What follows is a set of 9 cadmium-doped crystals, with the distance to the site's neighbours and substitution energy of each worked out by calculation with PET-OMat-S in UPET.

| crystal | crystal structure | defect | mean distance to neighbours (Å) | substitution energy (eV) |
|---|---|---|---|---|
| Al3Ga2Sb5 | C2 | Cd-doped, cell of 30 atoms | 2.81 | 0.47 |
| La3Ga2In3Tl | P3 | Cd-doped, cell of 27 atoms | 3.24 | 0.52 |
| Mg2GeO4 | spinel | Cd-doped, cell of 56 atoms | 2.26 | 4.17 |
| Al3As2P | Cm | Cd-doped, cell of 36 atoms | 2.60 | 1.28 |
| Al2Ru | Fddd | Cd-doped, cell of 24 atoms | 2.74 | 1.86 |
| CsCaCl3 | Cmmm | Cd-doped, −1.5% biaxial strain in the (110) plane, cell of 30 atoms | 2.66 | 4.03 |
| Sc2GaIn3N6 | P4mm | Cd-doped, cell of 48 atoms | 2.44 | 5.29 |
| ZnAl2 | P-3m1 | Cd-doped, cell of 24 atoms | 2.91 | 0.61 |
| Cu8Ag3AuSn4 | Cm | Cd-doped, cell of 32 atoms | 2.90 | 0.24 |

For distance to the site's neighbours, Cd-doped La3Ga2In3Tl sits at the upper end of the table with 3.24 Å and Cd-doped Mg2GeO4 at the lower end with 2.26 Å. As a loose trend, the substitution energy is lower in those crystals whose distance to the site's neighbours is larger. The comparison of Cd-doped La3Ga2In3Tl with Cd-doped Cu8Ag3AuSn4 goes against the trend. With 3.24 Å to 2.90 Å, Cd-doped La3Ga2In3Tl has the larger distance to the site's neighbours, but with 0.52 eV to 0.24 eV, its substitution energy is the higher of the two. A further exception comes from Cd-doped ZnAl2 and Cd-doped Al3Ga2Sb5. The distance to the site's neighbours of Cd-doped ZnAl2 is larger, 2.91 Å compared with 2.81 Å, but its substitution energy of 0.61 eV is higher than the 0.47 eV found for Cd-doped Al3Ga2Sb5. The defects are taken to be neutral, and the energies count atoms as exchanged with the elements in their pure form.